Calculated transverse speed of sound and mean nearest-neighbour distance of crystals that contain molybdenum

Calculations with PET-OMat-S in UPET 0.3.1 were carried out for 13 crystals that contain molybdenum, and the resulting transverse speed of sound and mean nearest-neighbour distance are tabulated below.

```
crystal     structure  transverse speed of sound (km/s)  mean nearest-neighbour distance (Å)
Ta2CrMoN4        P3m1                               1.8                                1.947
Nb2Mo2Se5S         Pm                               2.3                                2.543
RhRu3W2Mo2         Pm                               2.5                                2.725
MoGe3           Pm-3n                               2.7                                2.602
Ta2OsMo       Heusler                               2.8                                2.775
TaNb2MoAs8         Pm                               3.1                                2.621
AlMo3            Immm                               3.2                                2.665
TiRu2Mo        P4/mmm                               3.3                                2.646
AlCo6Mo        P4/mmm                               3.3                                2.517
HfMoO4           P2_1                               3.5                                2.083
TaNbMoP3         Amm2                               3.9                                2.510
Ti2Al12WMo     P4/mmm                               4.1                                2.700
CrMoC2           R-3m                               4.2                                2.099
```

When the transverse speed of sound is compared with the mean nearest-neighbour distance, no consistent pattern is found for these crystals. The transverse speed of sound ranges from 1.8 km/s for Ta2CrMoN4 to 4.2 km/s for CrMoC2. Whether all of these crystals can actually be made is not shown by calculations of this kind, and some exist only on paper.